Computed band gaps of crystals of space group R3c that contain oxygen

For 7 crystals of space group R3c that contain oxygen, we calculated the band gaps with PBEsol in CP2K, and the results are collected below. The crystal structures were relaxed beforehand with r2SCAN. The mean atomic mass was worked out from the formula of each crystal, not from the calculations.

| crystal | band gap (eV) | mean atomic mass (u) |
|---|---|---|
| RuBiO3 | 0.00 | 72 |
| LuScO3 | 4.39 | 54 |
| LiTaO3 | 3.87 | 47 |
| NaNbO3 | 2.82 | 33 |
| VMnO3 | 0.00 | 31 |
| VCrO3 | 0.00 | 30 |
| LiNbO3 | 3.54 | 30 |

The table shows no clear relationship between the band gap and the mean atomic mass.